**Table of ionisation energy and minimum direct gap for films that contain tin**

The table below holds the ionisation energy and minimum direct gap of 9 films that contain tin. All values were calculated with SCAN in VASP 6.6.1. Before these calculations, the structures were relaxed with r2SCAN.

```
crystal,crystal structure,film,ionisation energy (eV),minimum direct gap (eV)
Sr2TiSnO6(100),I4/m,11.2 Å,6.5,3.09
Si4GeSn(11-20),P3m1,"6.1 Å, H-capped",5.0,1.69
KSn2AsBr2(11-20),P-6m2,4.2 Å,4.6,1.57
Sn2Pb3S5(010),C2/m,11.7 Å,4.5,1.48
ZnSnAs2(110),I-42d,4.1 Å,5.3,1.38
SiSn(100),Imm2,"8.4 Å, H-capped",4.7,1.32
CdSnAs2(110),I-42d,8.6 Å,5.1,0.90
Si3Sn(100),P2/m,"11.4 Å, H-capped",4.6,0.84
Ge2SnN4(010),P2_1/m,4.8 Å,6.1,0.27
```

No evident pattern links the minimum direct gap to the ionisation energy among these crystals. The minimum direct gap of Sr2TiSnO6(100), 3.09 eV, is the largest in the table, and that of Ge2SnN4(010), 0.27 eV, is the smallest.